Crystals that contain copper: formation energy and mean nearest-neighbour distance

The table below lists the formation energy and mean nearest-neighbour distance of 10 crystals that contain copper, calculated with PET-OMat-S in UPET 0.3.1.

```
crystal,structure,formation energy (eV/atom),mean nearest-neighbour distance (Å)
NiCu2SnS4,I-42m,-0.324,2.27
Mn3Cu3AsP2,P-62m,-0.089,2.38
NiCuRhRu,F-43m,0.305,2.56
HfAlCu,half-Heusler,-0.258,2.59
CuW,R-3m,0.410,2.71
Cu3Ag2PdSn2,Pm,-0.065,2.75
Y2Ga8Cu,P4/mmm,-0.411,2.79
CuAg4PdSn2,Pm,-0.081,2.86
LaCuPb,P6_3/mmc,-0.414,2.94
CuSn4,I4/mmm,0.075,3.02
```

Knowing the formation energy of one of these crystals doesn't tell you much about its mean nearest-neighbour distance. Of all the crystals here, CuW has the highest formation energy (0.410 eV/atom), while LaCuPb has the lowest (-0.414 eV/atom).